**Formation energy and band gap for a set of crystals of space group I4_1/amd that contain nitrogen**

This table holds calculated formation energy and band gap for 10 crystals of space group I4_1/amd that contain nitrogen. The calculations were done in Quantum ESPRESSO 7.5 at the PBE level. Mind that the mean atomic mass is not calculated here. It is fixed by the chemical formula.

```
crystal,mean atomic mass (u),formation energy (eV/atom),band gap (eV)
GaAlN2,31.2,-0.5934,1.91
InAlN2,42.5,-0.2753,1.44
LuAlN2,57.5,-1.3675,1.40
ScAlN2,25.0,-1.4443,0.99
BaLi4N2,27.6,-0.4173,0.72
BaAg4N2,85.3,0.3463,0.00
TiTaN2,64.2,-1.3450,0.00
Ti2N,36.6,-1.3226,0.00
HfNbN2,74.9,-1.3655,0.00
PdN2,44.8,1.9019,0.00
```

We see no clear connection between the mean atomic mass and the formation energy of these crystals.